This log entry collects the band gap and effective hole mass of 8 crystals of space group C2/m, calculated at the RPBE level in SIESTA. No relaxation was part of these runs. The structures had already been relaxed with PBEsol. Unlike the other columns, the mean atomic mass was not obtained from the calculations. It follows from the formula.

```
crystal     band gap (eV)  mean atomic mass (u)  hole mass (mₑ)
CrAuO2               0.79                 70.24           0.787
CrAgO2               0.96                 47.97           2.677
Sc5InN6              0.42                 35.30           0.402
Sc3AlGa2N6           0.48                 32.11           0.273
Sc3Al2GaN6           0.81                 28.55           0.287
NaCrO2               1.79                 26.75           2.372
LiCrO2               1.64                 22.73           2.330
Al4SiO8              4.72                 20.31           4.934
```

As a rule, though with exceptions, the effective hole mass is larger in crystals whose band gap is larger. Not every pair follows the tendency. The band gap of Sc3AlGa2N6 is larger than that of Sc5InN6 (0.48 eV versus 0.42 eV), while its effective hole mass of 0.273 mₑ is smaller than the 0.402 mₑ of Sc5InN6. Among the 5 crystals that contain oxygen, the mean effective hole mass comes to 2.620 mₑ, while the others have a mean of 0.321 mₑ.